**Calculated volumes per atom of crystals of space group P-3m1**

This table contains volumes per atom of 13 crystals of space group P-3m1, computed at the PBEsol level with Quantum ESPRESSO. The mean atomic mass was obtained from the formula, not from the calculations.

```json
[
  {"crystal": "Sc5TiN6", "volume per atom (Å³)": 10.76, "mean atomic mass (u)": 30},
  {"crystal": "NiCuSn2", "volume per atom (Å³)": 17.44, "mean atomic mass (u)": 90},
  {"crystal": "BaCd2As2", "volume per atom (Å³)": 26.80, "mean atomic mass (u)": 102},
  {"crystal": "K2AgF3", "volume per atom (Å³)": 17.05, "mean atomic mass (u)": 41},
  {"crystal": "Mg2ZnAu3", "volume per atom (Å³)": 16.48, "mean atomic mass (u)": 117},
  {"crystal": "Zr4Nb2C3N3", "volume per atom (Å³)": 11.72, "mean atomic mass (u)": 52},
  {"crystal": "Sc2BN3", "volume per atom (Å³)": 9.19, "mean atomic mass (u)": 24},
  {"crystal": "Zn6Te5Se", "volume per atom (Å³)": 21.86, "mean atomic mass (u)": 92},
  {"crystal": "GaIn2As3", "volume per atom (Å³)": 21.22, "mean atomic mass (u)": 87},
  {"crystal": "LiYCu2P2", "volume per atom (Å³)": 14.44, "mean atomic mass (u)": 47},
  {"crystal": "In3Ni2", "volume per atom (Å³)": 17.27, "mean atomic mass (u)": 92},
  {"crystal": "Al2PN", "volume per atom (Å³)": 11.64, "mean atomic mass (u)": 25},
  {"crystal": "Zr2ZnCu3", "volume per atom (Å³)": 15.34, "mean atomic mass (u)": 73}
]
```

Where the volume per atom is larger, the mean atomic mass is usually higher too. An exception is seen for GaIn2As3 and Mg2ZnAu3: GaIn2As3 has the larger volume per atom of the two (21.22 Å³ against 16.48 Å³), yet its mean atomic mass is lower (87 u against 117 u). The 4 crystals that contain nitrogen have a mean volume per atom of 10.83 Å³, against 18.66 Å³ for the remaining crystals.